### Data brief: elastic constant C44, shear modulus and elastic constant C13 of crystals of space group P4/mmm

For 14 crystals of space group P4/mmm, the elastic constant C44, shear modulus and elastic constant C13 were calculated with PBE using the unnamed plane-wave code. The results are tabulated below.

```
crystal     C44 (GPa)  shear modulus (GPa)  C13 (GPa)
NaLiSc2Te4      19.66                 25.3         21
Cd2SeS          29.41                 30.7         44
LaTi2CuO6       39.60                 64.5        135
TiIn2MoO6       63.62                 71.5        109
W2SiC           36.69                 76.4        120
Ti2MnRu         66.02                 86.2        106
V2SiC           51.77                 89.0         78
TiAlCo2        107.46                 91.3        132
Ti2MnIr         79.49                100.5        125
Nb2SiC          74.20                110.3         74
Ta2SiC          77.83                115.7         80
HfAl2PbO6      130.11                117.7        115
ReWO6           67.99                127.2         47
ZrTiC2         157.78                165.4        107
```

Of all entries, ZrTiC2 gave the highest shear modulus (165.4 GPa) and NaLiSc2Te4 the lowest (25.3 GPa). The elastic constant C44 mostly rose with the shear modulus across the table. ReWO6 and TiAlCo2 went against this tendency. ReWO6 had the higher shear modulus (127.2 GPa against 91.3 GPa), yet its elastic constant C44 (67.99 GPa) was lower than that of TiAlCo2 (107.46 GPa). The series V2SiC 89.0 GPa, Nb2SiC 110.3 GPa, Ta2SiC 115.7 GPa differed in one element only, taken down a group, and the shear modulus grew at each step.